### Crystals of space group P3m1 that contain carbon, mean nearest-neighbour distance and density

For 17 crystals of space group P3m1 that contain carbon, we calculated the mean nearest-neighbour distance and density with r2SCAN, using the unnamed code. The results are collected in the following table. The mean atomic mass is taken from the formula of each crystal rather than from the calculations.

| crystal | mean nearest-neighbour distance (Å) | density (g/cm³) | mean atomic mass (u) |
|---|---|---|---|
| SiC7 | 1.5783 | 3.4 | 14.0 |
| Si5GeC6 | 1.8908 | 3.7 | 23.8 |
| Si7PbC8 | 1.8979 | 4.6 | 31.2 |
| Si4PbC5 | 1.9039 | 5.4 | 38.0 |
| Si5GeC4 | 1.9346 | 3.3 | 26.1 |
| TiTaSi2C4 | 1.9395 | 5.7 | 41.6 |
| AlWCN | 1.9563 | 8.3 | 59.2 |
| TaGeC2 | 2.0258 | 8.8 | 69.4 |
| MoC | 2.0411 | 7.5 | 54.0 |
| TiNb2CN2 | 2.1768 | 7.2 | 45.6 |
| Si5Ge5C2 | 2.1806 | 4.0 | 44.0 |
| In2CO | 2.1909 | 6.5 | 64.4 |
| V3Al2WC2 | 2.2024 | 7.1 | 51.8 |
| HfTaMoC3 | 2.2247 | 12.1 | 81.9 |
| Si11C | 2.2397 | 2.4 | 26.7 |
| Hf5TaCN5 | 2.2480 | 13.8 | 96.3 |
| SiPb5C2 | 2.4979 | 9.7 | 136.0 |

Looking at the mean nearest-neighbour distance column, the values range from 1.5783 Å for SiC7 up to 2.4979 Å for SiPb5C2. On the whole, a higher mean atomic mass tends to come with a larger mean nearest-neighbour distance. AlWCN and Si11C go against this tendency. With a mean atomic mass of 59.2 u, AlWCN is above Si11C (26.7 u), while the mean nearest-neighbour distance of AlWCN, 1.9563 Å, is smaller than that of Si11C, 2.2397 Å.